In the table I have put together the maximum gap near the Fermi level and defect formation energy of 8 magnesium vacancies. I calculated every value myself in VASP 6.6.1 at the PBEsol level.

```
crystal     crystal structure                                                                 defect  max. gap near the Fermi level (eV)  defect formation energy (eV)
MgZnSi2O6                  R3                                           Mg vacancy, cell of 39 atoms                                 4.6                         8.698
Mg4ZrTiO8                C2/m                             Mg vacancy (6-fold site), cell of 27 atoms                                 2.1                         8.440
BaSrMgTeO6              F-43m                                           Mg vacancy, cell of 39 atoms                                 2.7                         8.370
CaMgO2                   R-3m                                           Mg vacancy, cell of 27 atoms                                 4.6                         8.169
MgZnCdO3                   Cm  Mg vacancy, +1% biaxial strain in the (11-20) plane, cell of 23 atoms                                 0.9                         7.456
Mg3ZnS4                  Cmmm                             Mg vacancy (site 2 of 2), cell of 31 atoms                                 1.1                         5.225
MgCr2O4                spinel                                           Mg vacancy, cell of 27 atoms                                 0.4                         4.495
Mg3AsP                   Pmm2                             Mg vacancy (site 1 of 3), cell of 29 atoms                                 1.2                         2.492
```

The defect formation energy ranges from 2.492 eV for the Mg vacancy in Mg3AsP to 8.698 eV for the Mg vacancy in MgZnSi2O6. There is a rough trend in the table. The crystals with a higher defect formation energy usually also have a larger maximum gap near the Fermi level. For the Mg vacancy in Mg4ZrTiO8 and the Mg vacancy in CaMgO2, the relation is reversed. The defect formation energy of the Mg vacancy in Mg4ZrTiO8 is higher (8.440 eV against 8.169 eV), but its maximum gap near the Fermi level is smaller (2.1 eV against 4.6 eV). I treated the defects as neutral, and the defect energies are given for exchange of atoms with the pure elements.